## Mean nearest-neighbour distance and net spin moment per atom for a set of crystals of two elements

The mean nearest-neighbour distance and net spin moment per atom given below were computed for 14 crystals of two elements at the r2SCAN+rVV10 level, with VASP used for all runs.

```
crystal   structure  mean nearest-neighbour distance (Å)  net moment per atom (μB)
FeCl3           R-3                                 2.38                      1.25
PrB6          Pm-3m                                 1.84                      0.34
MnFe3    Cu3Au type                                 2.62                      3.02
Mn3Sn    Cu3Au type                                 2.85                      2.78
FePt         P4/mmm                                 2.66                      0.00
TiCu7         Fm-3m                                 2.58                      0.11
FeI2      CdI2 type                                 2.82                      0.00
FePd3    Cu3Au type                                 2.72                      1.12
CoPd      CsCl type                                 2.60                      1.20
Fe3Pt    Cu3Au type                                 2.64                      2.34
CuO2           Fmmm                                 1.80                      0.33
MnS2           R-3m                                 2.34                      1.00
VSe2       P6_3/mmc                                 2.49                      0.33
ReCl6           R-3                                 2.28                      0.14
```

The values of net spin moment per atom show no clear dependence on mean nearest-neighbour distance here.